# Table of effective electron mass and band gap for crystals that contain tin

SIESTA 5.4.2 was used with PBE to calculate effective electron mass and band gap. The calculations cover 12 crystals that contain tin. The table below gives the results. The structures used here come from a prior relaxation with PBEsol. Mean atomic masses are taken from the chemical formulas. They are not outputs of the calculations.

```
crystal         structure  electron mass (mₑ)  mean atomic mass (u)  band gap (eV)
Si2GeSnO8            P3m1                 0.7                 31.29            3.1
KLaSn2O6            I-42m                 0.3                 51.14            1.6
HfSi2Ge2Sn3O16         P1                 0.6                 41.33            3.0
CdSnSeS               R3m                 0.5                 85.54            0.6
ZnSnBi2O6              R3                 1.0                 69.80            3.1
ZrSn3S8              R-3m                 0.4                 58.65            0.6
Ge3Sn3N8              P-6                 0.2                 49.01            0.8
Hf3Si2Ge2SnO16         P1                 1.2                 46.32            3.7
SiGeSn2O8              C2                 0.5                 38.84            2.7
Hf3SnO8              Pmm2                 0.5                 65.18            2.8
HfSnO4           P2_12_12                 0.4                 60.20            3.0
GeSnO4               C2/m                 0.4                 42.56            2.2
```

The effective electron mass is largest for Hf3Si2Ge2SnO16 (1.2 mₑ) and smallest for Ge3Sn3N8 (0.2 mₑ). In this table, a larger effective electron mass tends to go with a larger band gap. The tendency has exceptions.

Compare CdSnSeS with HfSnO4. The effective electron mass is 0.5 mₑ for CdSnSeS and 0.4 mₑ for HfSnO4, so it is larger for CdSnSeS. The band gap is 0.6 eV for CdSnSeS and 3.0 eV for HfSnO4, which is smaller for CdSnSeS. Another exception is ZrSn3S8 compared with KLaSn2O6. ZrSn3S8 has the larger effective electron mass, at 0.4 mₑ against 0.3 mₑ. Its band gap is nonetheless smaller, at 0.6 eV against 1.6 eV. Averaged over the 4 crystals that contain silicon, the effective electron mass is 0.8 mₑ. Averaged over the others, it is 0.5 mₑ. The band gaps here were calculated with PBE. Such band gaps are usually smaller than measured ones.